# Maximum gap near the Fermi level and maximum atomic spin moment of point defects in crystals that contain oxygen

Calculations with LDA, run in VASP 6.6.1, provide the maximum gap near the Fermi level and maximum atomic spin moment of the 17 point defects in crystals that contain oxygen listed below. All calculations start from geometries that had been relaxed with PBEsol.

```
crystal     crystal structure                                                             defect  max. gap near the Fermi level (eV)  max. spin moment of an atom (μB)
TaAlPb2O6                Pmm2                          O vacancy (site 2 of 5), cell of 39 atoms                               1.224                              0.00
CsAlO2               I4_1/amd  Hg-doped, −1% biaxial strain in the (001) plane, cell of 32 atoms                               2.906                              0.12
LaLuY2O6                 P3m1                                         Mg-doped, cell of 40 atoms                               3.898                              0.13
NaNO3                    R-3c                                                           12.5% Ge                               2.879                              0.16
Ti2AlCuO6                  R3                                  Li interstitial, cell of 41 atoms                               0.906                              0.19
ScInSi2O7                  C2                                         Sb-doped, cell of 33 atoms                               2.008                              0.19
Li3AsO4                Pmn2_1                                          F-doped, cell of 32 atoms                               2.064                              0.25
SiGeN2O                  P2_1                                                            8.33% S                               1.961                              0.29
LaYAl2O6                  R32                                       Al vacancy, cell of 39 atoms                               4.446                              0.32
ScAlCdO4                  R3m                                       Cd vacancy, cell of 27 atoms                               2.441                              0.33
ScGaO3                    R3c                                       Sc vacancy, cell of 39 atoms                               3.549                              0.38
Na4TiP2O9                Cmme                                         Cd-doped, cell of 32 atoms                               3.399                              0.41
SiGeO4                   Cmmm                     12.5% N, +1% biaxial strain in the (001) plane                               1.542                              0.55
SnO2                 P4_2/mnm                                       Sn vacancy, cell of 23 atoms                               1.285                              0.55
ZrO2                     Ccce  Nb-doped, +2% biaxial strain in the (110) plane, cell of 24 atoms                               3.337                              0.68
Y2O3                     Ia-3                                         Au-doped, cell of 40 atoms                               1.940                              0.82
Cr3AlCl4O4                  –                  O vacancy (next to 4 Cr), sheet, cell of 23 atoms                               0.395                              2.81
```

Of all the entries, the O vacancy in Cr3AlCl4O4 shows the largest maximum atomic spin moment (2.81 μB) and the O vacancy in TaAlPb2O6 the smallest (0.00 μB). In these data the maximum atomic spin moment shows no consistent dependence on the maximum gap near the Fermi level.